## Crystals of three elements: volume per atom and transverse speed of sound

This table gives the volume per atom and transverse speed of sound of 6 crystals of three elements. The figures were calculated, using RPBE within the unnamed code.

```
crystal   structure  volume per atom (Å³)  transverse speed of sound (km/s)
CdHg2Te3       P3m1                38.371                               1.4
CdHg2Se3       P3m1                31.720                               1.5
CdHg2S3        P3m1                27.736                               1.6
Mg3GaP        Pm-3m                24.029                               2.8
Mg3GaC        Pm-3m                17.708                               3.7
Mg3GaN        Pm-3m                16.395                               3.9
```

Sorting the crystals by transverse speed of sound gives exactly the reverse of the order by volume per atom, without exception.